### Density, mean nearest-neighbour distance and formation energy of crystals of three elements

The density, mean nearest-neighbour distance and formation energy in the following table were computed in UPET with PET-OMAD-S, for 16 crystals of three elements.

\begin{tabular}{lrrr}
\hline
crystal & density (g/cm³) & mean nearest-neighbour distance (Å) & formation energy (eV/atom) \\
\hline
ScBiH6 (Fm-3m) & 3.227 & 1.9878 & 0.25 \\
HfTaC2 (R3m) & 10.864 & 2.0747 & -0.19 \\
V3GeN (Cmcm) & 6.903 & 2.0857 & -0.86 \\
HfTi3N4 (R-3m) & 7.990 & 2.1298 & -1.94 \\
Zr3NbN4 (P-6m2) & 7.710 & 2.2306 & -1.79 \\
CuSiP2 (I-42d) & 3.652 & 2.2420 & -0.15 \\
YScN2 (P4/mmm) & 5.242 & 2.3366 & -1.91 \\
Nb2AlC (R-3m) & 6.444 & 2.3462 & -0.52 \\
Pb2HN (R-3m) & 10.373 & 2.5514 & 0.49 \\
ZnCd3Se4 (P3m1) & 5.589 & 2.5612 & -0.57 \\
In2AsP (P2\_13) & 5.719 & 2.5750 & -0.09 \\
Ga4BiSb3 (P-43m) & 6.053 & 2.6619 & -0.07 \\
Zr2SiGe (Immm) & 6.513 & 2.7306 & -0.65 \\
Ti2Al5W (P4/mmm) & 5.593 & 2.7344 & -0.26 \\
NbWMo2 (F-43m) & 12.238 & 2.7436 & -0.06 \\
LaPd2Sb2 (P4/nmm) & 8.875 & 2.7814 & -0.89 \\
\hline
\end{tabular}

The formation energy ranges from −1.94 eV/atom for HfTi3N4 to 0.49 eV/atom for Pb2HN. I don't see a clear connection between the mean nearest-neighbour distance and the formation energy in these results.